Calculations with PBE in the unnamed plane-wave code provided the effective electron mass, effective hole mass and formation energy of 14 crystals of three elements, which are presented in the following table.

| crystal | structure | electron mass (mₑ) | hole mass (mₑ) | formation energy (eV/atom) |
|---|---|---|---|---|
| In3B2N5 | R3m | 0.09 | 0.2 | 0.2865 |
| GaAuS3 | C2/c | 0.51 | 0.8 | −0.1889 |
| ZnCdTe2 | P-4m2 | 0.06 | 0.2 | −0.4514 |
| FeTeS | Pmn2_1 | 1.40 | 0.7 | −0.2681 |
| SrHfO3 | P4/mbm | 0.51 | 1.3 | −3.3171 |
| NbCu3Se4 | P-43m | 1.10 | 0.6 | −0.5268 |
| NbCu3S4 | P-43m | 1.27 | 0.8 | −0.6246 |
| LiScO2 | P6_3/mmc | 0.57 | 1.2 | −2.8457 |
| Mg4Bi2O9 | P-3c1 | 0.26 | 2.6 | −1.8283 |
| LiNbS3 | R3c | 0.64 | 0.8 | −0.9397 |
| LiAuTe | Fddd | 0.38 | 0.6 | −0.5197 |
| Ag8S3O | F-43m | 0.37 | 0.6 | −0.0462 |
| TaFeSb | half-Heusler | 0.35 | 1.0 | −0.2848 |
| MgZnO2 | Cm | 0.26 | 0.9 | −2.0248 |

In the majority of cases, the crystals of larger effective hole mass are those of lower formation energy. GaAuS3 and NbCu3Se4 go against this tendency. GaAuS3 has the larger effective hole mass of the two (0.8 mₑ against 0.6 mₑ). Yet its formation energy is higher: −0.1889 eV/atom against −0.5268 eV/atom. Another departure is seen for TaFeSb relative to NbCu3S4, where a larger effective hole mass of 1.0 mₑ, against 0.8 mₑ, is accompanied by a formation energy that is higher (−0.2848 eV/atom as opposed to −0.6246 eV/atom for NbCu3S4). The 5 crystals that contain oxygen have a mean effective hole mass of 1.3 mₑ, compared with 0.6 mₑ for the remaining ones.